# Computed values for films with (110) faces: work function and mean nearest-neighbour distance

The following table gives calculated values for 14 films with (110) faces: the work function and mean nearest-neighbour distance, obtained with PBEsol in VASP.

```
crystal        crystal structure                     film  work function (eV)  mean nearest-neighbour distance (Å)
Ni2SiGe(110)                Pmm2                    4.5 Å                4.86                                 2.33
Fe4Ni(110)                  I4/m                    4.4 Å                4.14                                 2.37
FeCo(110)              CsCl type                    9.9 Å                4.95                                 2.38
NiCu(110)                 P4/mmm                    3.5 Å                5.04                                 2.39
TiIrSi2(110)              Pmc2_1                    8.9 Å                4.74                                 2.40
Co3Pd2(110)               I4/mmm                    7.4 Å                4.89                                 2.41
Al2CoNi(110)              P4/mmm                    4.0 Å                4.80                                 2.45
Ni2AgMo3(110)                  –  11 Å, Ag at the surface                4.78                                 2.55
Al3CuRu(110)                I4mm                    4.4 Å                4.63                                 2.56
MgCuSn(110)         half-Heusler                    4.4 Å                4.18                                 2.60
MgAu(110)              CsCl type                    6.9 Å                4.08                                 2.78
MgAg(110)              CsCl type                   11.6 Å                4.17                                 2.81
K2AgHg3(110)                   –   9 Å, Ag at the surface                3.04                                 3.00
LaMg3(110)                 Fm-3m                   10.5 Å                3.58                                 3.20
```

With 3.20 Å, the mean nearest-neighbour distance of LaMg3(110) is the largest in the table. The mean nearest-neighbour distance of Ni2SiGe(110), 2.33 Å, is the smallest. Crystals with a larger mean nearest-neighbour distance tend to have a smaller work function, though not without exception. Compare Al2CoNi(110) with Fe4Ni(110): the mean nearest-neighbour distance is larger for Al2CoNi(110) (2.45 Å) than for Fe4Ni(110) (2.37 Å), while the work function of Al2CoNi(110) (4.80 eV) is larger than that of Fe4Ni(110) (4.14 eV). This is an exception to the tendency. The mean nearest-neighbour distance of Fe4Ni(110) (2.37 Å) is close to that of NiCu(110) (2.39 Å). Their work function, however, differs clearly, at 4.14 eV against 5.04 eV.